Volume per atom and Fermi velocity of crystals of space group Amm2

Logged here are 10 crystals of space group Amm2 with their volume per atom and Fermi velocity, computed at the rev-vdW-DF2 level using VASP 6.6.1. Unlike the other columns, the mean atomic mass is not a computed quantity but follows from the formula.

```
crystal,volume per atom (Å³),mean Fermi velocity (×10⁵ m/s),mean atomic mass (u)
Au2ICl,23.1,4.754,139.07
HgPbS2,24.7,3.806,117.98
SnPbAsF,24.5,5.204,104.96
CdSnTeS,26.8,4.658,97.69
SnPbPF,23.2,4.816,93.97
ZnGeSeS,20.4,4.661,62.26
AlCuSe2,20.4,8.422,62.12
Zn2SeS,20.0,3.317,60.45
AlCuS2,17.5,8.501,38.66
MgCuO2,10.4,3.266,29.96
```

On the whole, crystals with a higher mean atomic mass also have a larger volume per atom. The tendency is not without exceptions. Au2ICl goes against this: its mean atomic mass is higher than that of CdSnTeS (139.07 u against 97.69 u), yet its volume per atom is smaller (23.1 Å³ against 26.8 Å³). For volume per atom, the extremes are CdSnTeS at 26.8 Å³ and MgCuO2 at 10.4 Å³, the former being the largest and the latter the smallest in the set. Of the crystals listed, 3 contain copper. Their mean volume per atom is 16.1 Å³, whilst the others come to 23.2 Å³.

A caution: some of these crystals exist only on paper, and calculations like these cannot show whether they can be made.